### Crystals of space group P6/mmm: density and mean nearest-neighbour distance

We calculated the density and mean nearest-neighbour distance of 8 crystals of space group P6/mmm. The method was PET-OMat-S+D3(BJ), and the program was UPET 0.3.1. The mean atomic mass in the table comes from the formula alone. No calculation was needed for it.

```
crystal      density (g/cm³)  mean nearest-neighbour distance (Å)  mean atomic mass (u)
Cs2Cd3As2Se              2.8                               3.1476                 104.0
Cs2Cd3P2Se               2.8                               3.0036                  93.0
Sc2O3                    3.1                               2.1229                  27.6
Y2O3                     4.1                               2.2874                  45.2
Cs2Cd3SeN2               4.1                               2.6174                  88.8
La2O3                    4.8                               2.4531                  65.2
In2O3                    5.6                               2.2079                  55.5
Gd2O3                    6.2                               2.3308                  72.5
```

Of all crystals listed, Cs2Cd3As2Se has the largest mean nearest-neighbour distance (3.1476 Å). Sc2O3 has the smallest mean nearest-neighbour distance (2.1229 Å). The mean nearest-neighbour distance generally increases with the mean atomic mass. This holds for most, though not necessarily all, of the crystals. The trend does not hold for In2O3 and Y2O3. In2O3 has a higher mean atomic mass than Y2O3 (55.5 u and 45.2 u). Its mean nearest-neighbour distance of 2.2079 Å is still smaller than the 2.2874 Å of Y2O3.

The calculations do not establish that each crystal can be made. Some of the crystals exist only on paper.